The table lists 12 crystals that contain germanium together with their density and mean nearest-neighbour distance, as calculated with PBE in the unnamed plane-wave code. We did not calculate the mean atomic mass. It is simply worked out from the formula.

| crystal | density (g/cm³) | mean nearest-neighbour distance (Å) | mean atomic mass (u) |
|---|---|---|---|
| Ge4SnPb3 (Amm2) | 6.564 | 2.74 | 128.85 |
| Pt4SiGe3 (R3) | 13.047 | 2.53 | 128.29 |
| TaMoSi2Ge2 (I4_1md) | 8.803 | 2.69 | 79.72 |
| Ge2TeS (P4/mmm) | 5.280 | 2.88 | 76.23 |
| GeSe (rock salt) | 5.542 | 2.83 | 75.80 |
| Zr2HfTiSi3Ge (Pm) | 6.802 | 2.60 | 70.71 |
| TiCoGe (P31m) | 7.208 | 2.47 | 59.81 |
| CuPdSi3Ge (R3m) | 5.537 | 2.46 | 54.48 |
| GeSnF4 (C222_1) | 3.835 | 2.01 | 44.56 |
| Si2GeC (P3m1) | 3.782 | 2.05 | 35.20 |
| Ti2GeO4 (spinel) | 4.516 | 2.09 | 33.19 |
| Si9Ge (I-4m2) | 2.605 | 2.38 | 32.54 |

As a rough rule here, the higher the mean atomic mass, the larger the mean nearest-neighbour distance. A case that breaks the pattern is Pt4SiGe3 next to GeSe. Its mean atomic mass is higher, 128.29 u compared with 75.80 u, and still its mean nearest-neighbour distance is smaller, 2.53 Å compared with 2.83 Å. The mean nearest-neighbour distance ranges from 2.01 Å for GeSnF4 up to 2.88 Å for Ge2TeS.